This table holds calculated values of the band gap, electron affinity and ionisation energy for 6 films with (001) faces that contain silicon. The calculations were done in VASP 6.6.1 at the LDA level.

| crystal | crystal structure | film | band gap (eV) | electron affinity (eV) | ionisation energy (eV) |
|---|---|---|---|---|---|
| SiGeO4(001) | P-42_1m | 11.1 Å | 1.067 | 5.554 | 6.621 |
| Si(001) | diamond | 5.4 Å, H-capped | 1.844 | 3.609 | 5.453 |
| Si5Se2O8(001) | – | 9 Å, Se at the surface | 2.187 | 4.467 | 6.654 |
| Si5S2O8(001) | – | 9 Å, S at the surface | 2.759 | 4.441 | 7.201 |
| SiO2(001) | P4_32_12 | 5.2 Å | 3.326 | 4.540 | 7.865 |
| MgSiO3(001) | Pnma | 7.1 Å | 3.466 | 3.510 | 6.977 |

The largest band gap in the table belongs to MgSiO3(001) (3.466 eV). The smallest band gap belongs to SiGeO4(001) (1.067 eV). There is a general tendency for the ionisation energy to be higher in crystals whose band gap is larger. An exception appears with Si(001) and SiGeO4(001). The ionisation energy of Si(001) is lower (5.453 eV, against 6.621 eV for SiGeO4(001)), even though Si(001) has the larger band gap (1.844 eV, against 1.067 eV).